Calculated mean nearest-neighbour distance, formation energy and density for crystals that contain selenium

What follows is a table of 9 crystals that contain selenium. The mean nearest-neighbour distance, formation energy and density in it were calculated at the PET-OMAD-S level with UPET. The mean atomic mass column needs no calculation at all, since the formula fixes it.

| crystal | structure | mean nearest-neighbour distance (Å) | formation energy (eV/atom) | density (g/cm³) | mean atomic mass (u) |
|---|---|---|---|---|---|
| Mg5ZnSeS5 | P2 | 2.411 | -1.2765 | 2.619 | 35.51 |
| ZnCd3SeS3 | Cm | 2.442 | -0.6406 | 4.981 | 72.22 |
| MgZnSe2 | P6_3mc | 2.473 | -0.9247 | 4.240 | 61.91 |
| BeCd2Te2Se | P3m1 | 2.572 | -0.3042 | 5.578 | 94.67 |
| Ge3TeSeS | P3m1 | 2.691 | -0.1882 | 5.636 | 76.09 |
| CdHgTeSe | R3m | 2.693 | -0.3124 | 6.875 | 129.89 |
| Ga2Tl2Te3Se | Pma2 | 2.771 | -0.3718 | 7.350 | 126.25 |
| GeSn2Te2Se | P3m1 | 2.938 | -0.2657 | 6.421 | 107.37 |
| Hg4SnTe4Se | R3m | 2.961 | -0.1252 | 9.380 | 151.04 |

Of all the entries, Mg5ZnSeS5 has the smallest mean nearest-neighbour distance (2.411 Å), while Hg4SnTe4Se has the largest (2.961 Å). On the whole, density and mean nearest-neighbour distance rise together here. Where the density is higher, the mean nearest-neighbour distance is usually larger as well. Compare ZnCd3SeS3 with MgZnSe2. Although ZnCd3SeS3 has the higher density, 4.981 g/cm³ against 4.240 g/cm³, its mean nearest-neighbour distance of 2.442 Å is smaller than that of MgZnSe2, 2.473 Å.

A word of caution: this kind of calculation says nothing about whether each crystal can actually be made, and some are known only on paper.